For 8 crystals that contain arsenic, the maximum zone-centre phonon frequency without LO shift and volume per atom were computed with GFN1-xTB in tblite. The table shows them.

```
crystal     structure  max. phonon at Γ, no LO shift (cm⁻¹)  volume per atom (Å³)
Ga6As5N          P3m1                                436.12                22.083
In5AsP4          Imm2                                346.34                26.865
Ga2AsP             C2                                318.82                23.204
Al2GaAs2P       I-4m2                                389.26                22.183
Al6SbAs2P3       P3m1                                462.31                22.032
B3AsPN             Cm                                918.88                10.353
Ga3InSbAs3         Cm                                243.29                25.409
Al4As3P         P-43m                                386.18                21.546
```

The volume per atom is largest for In5AsP4 (26.865 Å³) and smallest for B3AsPN (10.353 Å³). The maximum zone-centre phonon frequency without LO shift and the volume per atom mostly run opposite: where the maximum zone-centre phonon frequency without LO shift is higher, the volume per atom tends to be smaller. Not every pair follows the tendency. Ga6As5N has a higher maximum zone-centre phonon frequency without LO shift than Al4As3P (436.12 cm⁻¹ against 386.18 cm⁻¹), yet its volume per atom of 22.083 Å³ is larger than the 21.546 Å³ of Al4As3P.